### Calculated transverse speed of sound, elastic constant C13 and band gap for crystals that contain magnesium

Transverse speed of sound, elastic constant C13 and band gap of 9 crystals that contain magnesium, from r2SCAN calculations in GPAW 26.7.0.

```
crystal     structure  transverse speed of sound (km/s)  C13 (GPa)  band gap (eV)
Mg2InCuS4       I-42m                              2.60      57.96          1.538
CsKMgTe2        P-4m2                              1.38      15.00          1.805
MgSiP2          I-42d                              4.06      65.92          1.626
MgSiAs2         I-42d                              2.99      55.54          1.528
Mg2ScCuS4       I-42m                              2.62      60.60          2.188
MgZn2S3          P3m1                              2.93      42.88          2.920
KMgBiH6          P3m1                              1.42       4.68          2.841
NaMg2AlSe4      I-42m                              2.07      39.25          3.214
Mg2AlCuTe4      I-42m                              2.03      37.57          1.950
```

MgSiP2 tops the table in elastic constant C13 with 65.92 GPa, and KMgBiH6 comes last with 4.68 GPa. On the whole, the higher the transverse speed of sound, the higher the elastic constant C13. For MgSiAs2 the transverse speed of sound is higher than for Mg2ScCuS4 (2.99 km/s, 2.62 km/s), but the elastic constant C13 is lower (55.54 GPa, 60.60 GPa).